Listed below are 14 crystals of the NiAs type, each with its lattice parameter c and c-axis Drude plasma energy, all calculated with PBE as implemented in VASP.

| crystal | c (Å) | c-axis Drude plasma energy (eV) |
|---|---|---|
| FeSb | 5.010 | 4.07 |
| NiSb | 5.167 | 5.85 |
| NiS | 5.189 | 5.49 |
| NiSe | 5.220 | 6.10 |
| LiAu | 5.426 | 8.35 |
| AuHg | 5.492 | 5.59 |
| CdAu | 5.506 | 6.62 |
| MnSb | 5.600 | 4.51 |
| AuSn | 5.659 | 6.70 |
| PdSb | 5.690 | 6.47 |
| VAs | 6.557 | 2.80 |
| AlCo | 7.726 | 6.95 |
| NiPd | 8.496 | 5.38 |
| CuRh | 8.611 | 3.90 |

The lattice parameter c and the c-axis Drude plasma energy show no discernible correlation here.